The table lists the electron affinity, minimum direct gap and ionisation energy of 11 films that contain yttrium, calculated with HSE06@PBE in GPAW 26.7.0. Prior to these calculations, all structures were relaxed with r2SCAN.

| crystal | crystal structure | film | electron affinity (eV) | minimum direct gap (eV) | ionisation energy (eV) |
|---|---|---|---|---|---|
| YAuSn(110) | half-Heusler | 4.7 Å | 3.179 | 0.73 | 3.81 |
| YAl2N3(100) | P2_1/m | 11.1 Å | 2.837 | 0.75 | 3.57 |
| YN(001) | rock salt | 9.7 Å | 2.487 | 1.41 | 3.90 |
| NaYS2(11-20) | R-3m | 6.0 Å | 2.302 | 2.88 | 5.19 |
| KYS2(11-20) | R-3m | 6.1 Å | 1.912 | 3.04 | 4.96 |
| LuYO3(11-20) | P3m1 | 7.3 Å | 1.514 | 4.40 | 5.79 |
| LaYO3(10-10) | R32 | 3.5 Å | 1.472 | 4.81 | 6.05 |
| YNbO4(010) | Imm2 | 13.2 Å | 2.376 | 5.48 | 7.85 |
| YAsO4(110) | I4_1/amd | 7.5 Å | 3.375 | 5.49 | 8.86 |
| YOF(100) | P4/nmm | 7.6 Å | 1.098 | 5.93 | 6.56 |
| YClO(100) | P4/nmm | 7.7 Å | 1.671 | 6.17 | 7.69 |

The ionisation energy ranges from 3.57 eV for YAl2N3(100) to 8.86 eV for YAsO4(110). A tendency is seen for the ionisation energy to be higher where the minimum direct gap is larger.

One deviation is found for YOF(100) and YNbO4(010). The minimum direct gap is 5.93 eV for YOF(100) and 5.48 eV for YNbO4(010), while the ionisation energy is 6.56 eV and 7.85 eV, so the ionisation energy of YOF(100) is lower despite its larger minimum direct gap. Averaged over the 6 crystals that contain oxygen, the ionisation energy is 7.13 eV. For the other crystals the average is 4.29 eV.